**Films that contain arsenic: work function and density of states near the Fermi level**

Listed here are 7 films that contain arsenic together with their work function and density of states near the Fermi level, each value having been calculated at the optB88-vdW level in VASP 6.6.1. The crystal structures used in these calculations had previously been relaxed with PBE.

```
crystal        crystal structure                    film  work function (eV)  DOS within 0.2 eV of the Fermi level (states/eV per atom)
AlAs(001)                      –  8 Å, Al at the surface               5.058                                                      0.556
AlSb2As3(001)                  –  8 Å, Sb at the surface               4.702                                                      0.446
Cs2ZrAsP(100)               Immm                  10.4 Å               3.072                                                      0.906
Nb2AsP(010)                 Imm2                   6.9 Å               4.854                                                      0.608
AlIn2As3(001)                  –  8 Å, In at the surface               4.495                                                      0.432
AlGa2As3(001)                  –  8 Å, Ga at the surface               4.962                                                      0.459
NiAs(10-10)            NiAs type                  12.7 Å               5.105                                                      0.629
```

No clear relation between the work function and the density of states near the Fermi level appears in this table. The density of states near the Fermi level ranges from 0.432 states/eV per atom for AlIn2As3(001) to 0.906 states/eV per atom for Cs2ZrAsP(100).